Calculations with rigid-ion Morse, run in LAMMPS 22 Jul 2025, supply the Poisson's ratio, shear modulus and transverse speed of sound of the 13 crystals of space group Cm that contain oxygen in the table.

| crystal | Poisson's ratio | shear modulus (GPa) | transverse speed of sound (km/s) |
|---|---|---|---|
| MgZnSi2O6 | 0.2614 | 81.54 | 4.5 |
| ZnNiO2 | 0.3885 | 35.69 | 2.5 |
| Mg2SiGeO6 | 0.2732 | 71.17 | 4.3 |
| Mg2GeSnO6 | 0.3041 | 56.36 | 3.5 |
| MgZn5O6 | 0.3807 | 37.52 | 2.7 |
| MgZnSi2GeO8 | 0.2496 | 84.10 | 4.4 |
| MgZn6O7 | 0.3845 | 36.78 | 2.6 |
| Mg2TiSiO6 | 0.2803 | 63.33 | 4.4 |
| Ba2Sr2CaO5 | 0.2746 | 37.50 | 2.7 |
| ZrSi2SnO8 | 0.4183 | 14.70 | 2.6 |
| Mg2Zr3TiO10 | 0.3070 | 71.38 | 4.2 |
| ScAlO3 | 0.3167 | 73.66 | 4.4 |
| MgZnGeO4 | 0.3856 | 26.27 | 2.4 |

The Poisson's ratio and the shear modulus mostly move in opposite directions in this table. One exception involves ScAlO3 and Ba2Sr2CaO5. Although ScAlO3 has the higher Poisson's ratio, with 0.3167 against 0.2746, its shear modulus of 73.66 GPa is higher than that of Ba2Sr2CaO5, 37.50 GPa. Of all entries, ZrSi2SnO8 shows the highest Poisson's ratio (0.4183), while MgZnSi2GeO8 shows the lowest (0.2496). With almost equal Poisson's ratio (0.2732 for Mg2SiGeO6, 0.2746 for Ba2Sr2CaO5), the two crystals still reach quite different values of shear modulus, 71.17 GPa and 37.50 GPa.